The following 11 crystals with the Heusler structure are shown with density and lattice parameter a. The calculations used PET-OMat-S and were run in UPET 0.3.1. The mean atomic mass is not a calculated result. It follows from the formula.

```
crystal	mean atomic mass (u)	density (g/cm³)	a (Å)
LiAl2Ni	30	3.92	5.875
TiAl2Co	40	4.80	6.061
CrCo2Ge	61	8.49	5.746
MnFe2Ge	60	8.67	5.680
V2RuMo	75	8.88	6.070
Mg2PdPt	88	9.06	6.355
LiRh2As	72	9.16	5.930
Mn2WSn	103	12.09	6.096
FePd2Pt	116	12.83	6.216
Ta2CdMo	143	13.16	6.602
Lu2NiIr	150	13.56	6.651
```

The lattice parameter a is largest for Lu2NiIr (6.651 Å) and smallest for MnFe2Ge (5.680 Å). In general, the higher the mean atomic mass, the larger the lattice parameter a. This does not hold for CrCo2Ge and TiAl2Co. CrCo2Ge has the higher mean atomic mass of the two, 61 u against 40 u. Its lattice parameter a of 5.746 Å is smaller than the 6.061 Å of TiAl2Co.